## Computed values of volume per atom and density for crystals that contain barium

The table below lists the volume per atom and density of 11 crystals that contain barium, as I calculated them with PET-MAD-S 1.6 in UPET. The mean atomic mass is listed for reference and follows from the formula alone.

```json
[
  {"crystal": "KBa6Sc (P-6m2)", "mean atomic mass (u)": 113.5, "volume per atom (Å³)": 55.58, "density (g/cm³)": 3.391},
  {"crystal": "Ba3Sn2 (P4_32_12)", "mean atomic mass (u)": 129.9, "volume per atom (Å³)": 39.63, "density (g/cm³)": 5.442},
  {"crystal": "BaCaPb4 (Pnma)", "mean atomic mass (u)": 167.7, "volume per atom (Å³)": 33.78, "density (g/cm³)": 8.244},
  {"crystal": "Ba3GeSe4 (Pm-3m)", "mean atomic mass (u)": 100.1, "volume per atom (Å³)": 33.67, "density (g/cm³)": 4.935},
  {"crystal": "Ba3WS6 (Fm-3m)", "mean atomic mass (u)": 78.8, "volume per atom (Å³)": 28.94, "density (g/cm³)": 4.522},
  {"crystal": "BaSi2 (I4_1/amd)", "mean atomic mass (u)": 64.5, "volume per atom (Å³)": 25.88, "density (g/cm³)": 4.138},
  {"crystal": "BaLiTeF (P4/nmm)", "mean atomic mass (u)": 72.7, "volume per atom (Å³)": 24.72, "density (g/cm³)": 4.885},
  {"crystal": "BaAl9Fe2 (P6/mmm)", "mean atomic mass (u)": 41.0, "volume per atom (Å³)": 17.98, "density (g/cm³)": 3.784},
  {"crystal": "Ba4Ti2PtO10 (Cmce)", "mean atomic mass (u)": 58.8, "volume per atom (Å³)": 14.98, "density (g/cm³)": 6.523},
  {"crystal": "Ba4BiSb2AsO12 (I4/mmm)", "mean atomic mass (u)": 63.4, "volume per atom (Å³)": 14.87, "density (g/cm³)": 7.082},
  {"crystal": "BaW6O18 (P6mm)", "mean atomic mass (u)": 61.1, "volume per atom (Å³)": 14.35, "density (g/cm³)": 7.074}
]
```

- No crystal here has a volume per atom above that of KBa6Sc (55.58 Å³) or below that of BaW6O18 (14.35 Å³).
- Where the mean atomic mass is higher, the volume per atom tends to be larger too.
- One deviation concerns BaCaPb4 and KBa6Sc: with 167.7 u against 113.5 u, BaCaPb4 has the higher mean atomic mass, yet its volume per atom, 33.78 Å³, is smaller than the 55.58 Å³ of KBa6Sc.
- Ba4BiSb2AsO12 and BaAl9Fe2 also go against the tendency: Ba4BiSb2AsO12 has the higher mean atomic mass (63.4 u against 41.0 u), yet its volume per atom is smaller than that of BaAl9Fe2 (14.87 Å³ against 17.98 Å³).
- Separating out the 3 crystals that contain oxygen gives a mean volume per atom of 14.73 Å³ for them and 32.52 Å³ for the rest.